Using the unnamed code with HISS, we computed the band gap, mean nearest-neighbour distance and net spin moment per atom for a set of 12 crystals that contain oxygen, listed in the table that follows. One column, the mean atomic mass, is simply worked out from the formula rather than calculated.

| crystal | structure | band gap (eV) | mean nearest-neighbour distance (Å) | mean atomic mass (u) | net moment per atom (μB) |
|---|---|---|---|---|---|
| Mg2ZnNiO4 | Pm | 3.4 | 1.96 | 29.6 | 0.250 |
| ZrTiV2O8 | P1 | 3.5 | 1.83 | 30.7 | 0.167 |
| ZrVO4 | Pc | 3.8 | 1.88 | 34.4 | 0.167 |
| NiO | R-3m | 5.8 | 2.08 | 37.3 | 0.000 |
| GdYSc2O6 | Pmn2_1 | 7.2 | 2.11 | 43.2 | 0.700 |
| NiAgO2 | R-3m | 0.0 | 1.98 | 49.6 | 0.250 |
| GdScO3 | Pnma | 7.1 | 2.12 | 50.0 | 1.400 |
| NiWO4 | P2/c | 4.5 | 1.86 | 51.1 | 0.333 |
| GdGaO3 | C2/m | 5.7 | 2.01 | 55.0 | 1.400 |
| Gd2O3 | P-3m1 | 6.1 | 2.31 | 72.5 | 2.800 |
| VPbO2 | R-3m | 0.0 | 2.14 | 72.5 | 0.494 |
| Gd4BiSbO4 | P4/mmm | 0.0 | 2.51 | 102.4 | 2.800 |

Crystals with a higher mean atomic mass mostly have a larger net spin moment per atom as well, though the trend is not strict. An exception to this trend shows up with NiO and Mg2ZnNiO4. Although NiO has the higher mean atomic mass of the two (37.3 u against 29.6 u), its net spin moment per atom is smaller, at 0.000 μB against 0.250 μB.

We also see an exception in VPbO2 compared with GdScO3. At 72.5 u, VPbO2 has a higher mean atomic mass than GdScO3 (50.0 u), but a smaller net spin moment per atom (0.494 μB against 1.400 μB). Averaged over the 5 crystals that contain gadolinium, the net spin moment per atom is 1.820 μB. For the others it is 0.237 μB.